**Computed surface energy and mean nearest-neighbour distance for films with (001) faces**

The following table holds 7 films with (001) faces together with their surface energy and mean nearest-neighbour distance, all calculated by me with PBE in GPAW.

\begin{tabular}{lrrrr}
\hline
crystal & crystal structure & film & surface energy (J/m²) & mean nearest-neighbour distance (Å) \\
\hline
LaB12(001) & Fm-3m & 3.8 Å & 3.14 & 1.7367 \\
FeCo4(001) & Immm & 18.9 Å & 2.43 & 2.4491 \\
TaAsP(001) & P2/m & 12.0 Å & 2.15 & 2.4991 \\
SnS2(001) & Fd-3m & 7.9 Å & 0.29 & 2.5372 \\
Pt(001) & fcc & 6.0 Å & 1.86 & 2.7587 \\
BaZn2(001) & Imma & 4.1 Å & 0.54 & 2.8572 \\
Al(001) & fcc & 8.0 Å & 0.99 & 2.8582 \\
\hline
\end{tabular}

In this table LaB12(001) has the highest surface energy, 3.14 J/m², and SnS2(001) the lowest, 0.29 J/m². Crystals with a higher surface energy mostly have a smaller mean nearest-neighbour distance. One counterexample is Al(001) compared with SnS2(001). Its surface energy is higher (0.99 J/m² versus 0.29 J/m²), while its mean nearest-neighbour distance is larger (2.8582 Å versus 2.5372 Å).